# Crystals that contain barium: static permittivity and refractive index

I ran PBEsol calculations in Quantum ESPRESSO 7.5 on 7 crystals that contain barium to get their static permittivity and refractive index. The table gives the results. Unlike the other columns, the mean atomic mass needs no calculation, since the formula fixes it.

```
crystal           static relative permittivity  mean atomic mass (u)  long-wavelength refractive index
Ba2HN (P-3m1)                               21                  72.4                               2.8
BaSrHN (Cm)                                 19                  60.0                               2.7
Ba4Te3Se (Pm-3m)                            16                 126.4                               2.5
Ba3SrCl8 (Pm-3m)                             8                  65.3                               1.7
BaSrF4 (P4/mmm)                              8                  50.2                               1.5
BaSr3F8 (Pm-3m)                              8                  46.0                               1.5
Ba2TaBiO6 (R-3)                             78                  76.1                               2.4
```

I see the static permittivity and the refractive index rising together in most cases: a crystal with a higher static permittivity usually has a higher refractive index. Ba2TaBiO6 does not fit this: its static permittivity is higher than that of BaSrHN (78 against 19), yet its refractive index is lower (2.4 against 2.7).